Calculated maximum atomic spin moment and maximum gap near the Fermi level of point defects in crystals that contain aluminium

Each row of the table is one of 16 point defects in crystals that contain aluminium, with its maximum atomic spin moment and maximum gap near the Fermi level as obtained from LDA calculations in CP2K. The crystal structures used here were relaxed beforehand with r2SCAN.

```
crystal     crystal structure                                      defect  max. spin moment of an atom (μB)  max. gap near the Fermi level (eV)
Al3Ga2InN6                 Cm  Al vacancy (site 2 of 3), cell of 35 atoms                              0.68                               1.530
Al3SbAs2                I-4m2         Al-on-Sb antisite, cell of 30 atoms                              0.60                               0.444
AlF3                     R-3c                 F vacancy, cell of 31 atoms                              0.54                               5.109
YAl3O6                     R3                                    16.7% Ge                              0.50                               2.258
Al2GaInO6                  R3  Al vacancy (site 1 of 2), cell of 39 atoms                              0.50                               2.549
GaAlN2                     Cm           Al interstitial, cell of 37 atoms                              0.44                               1.333
AlGa7N8                    Cm                  Si-doped, cell of 48 atoms                              0.44                               0.971
AlGaAsP                   R3m                As vacancy, cell of 27 atoms                              0.39                               1.020
Al7Sb6As                  R3m  Al vacancy (site 2 of 7), cell of 41 atoms                              0.36                               0.923
Al6GaP7                    Cm   P vacancy (site 6 of 7), cell of 41 atoms                              0.33                               1.242
ScAl2N3                    Cm   N vacancy (site 1 of 6), cell of 35 atoms                              0.27                               1.257
Sc2AlGaN4                 I-4                Al vacancy, cell of 31 atoms                              0.25                               2.132
ScAl2GaN4                  Pm                  Zn-doped, cell of 32 atoms                              0.22                               3.010
LaAlO3                   Imma                                    12.5% Zn                              0.09                               3.407
K2NaAlF6                Fm-3m                 K vacancy, cell of 39 atoms                              0.04                               7.094
GaAlAs2                 I-42d         Ga-on-As antisite, cell of 40 atoms                              0.00                               0.656
```

Looking at the maximum atomic spin moment column, the Al vacancy in Al3Ga2InN6 comes out on top with 0.68 μB and the Ga-on-As antisite in GaAlAs2 at the bottom with 0.00 μB. There is no clear connection here between the maximum atomic spin moment and the maximum gap near the Fermi level.